## Computed maximum atomic spin moment and maximum gap near the Fermi level of aluminium vacancies

Calculations with r2SCAN in GPAW 26.7.0 gave the maximum atomic spin moment and maximum gap near the Fermi level shown here. The table contains 7 aluminium vacancies.

| crystal | crystal structure | defect | max. spin moment of an atom (μB) | max. gap near the Fermi level (eV) |
|---|---|---|---|---|
| Al2O3 | C2/m | Al vacancy (4-fold site), cell of 29 atoms | 0.515 | 4.4 |
| AlF3 | ReO3 type | Al vacancy, cell of 31 atoms | 0.343 | 8.0 |
| LuAl3O6 | R3 | Al vacancy (site 2 of 3), cell of 39 atoms | 0.281 | 5.4 |
| Al4As3P | P-43m | Al vacancy, cell of 31 atoms | 0.261 | 1.0 |
| AlCl3 | – | Al vacancy, sheet, cell of 31 atoms | 0.243 | 3.0 |
| Al2CdSe4 | I-4 | Al vacancy (site 1 of 2), cell of 34 atoms | 0.207 | 0.7 |
| Al2In2AsP3 | R3m | Al vacancy (next to 3 As and 1 P), cell of 31 atoms | 0.122 | 0.8 |

The maximum atomic spin moment mostly rises with the maximum gap near the Fermi level. Crystals with a larger maximum gap near the Fermi level usually show a larger maximum atomic spin moment. The Al vacancy in AlF3 and the Al vacancy in Al2O3 form an exception. The maximum gap near the Fermi level of the Al vacancy in AlF3 is 8.0 eV, against 4.4 eV for the Al vacancy in Al2O3. The maximum atomic spin moment of the Al vacancy in AlF3 is 0.343 μB, which is smaller than the 0.515 μB of the Al vacancy in Al2O3.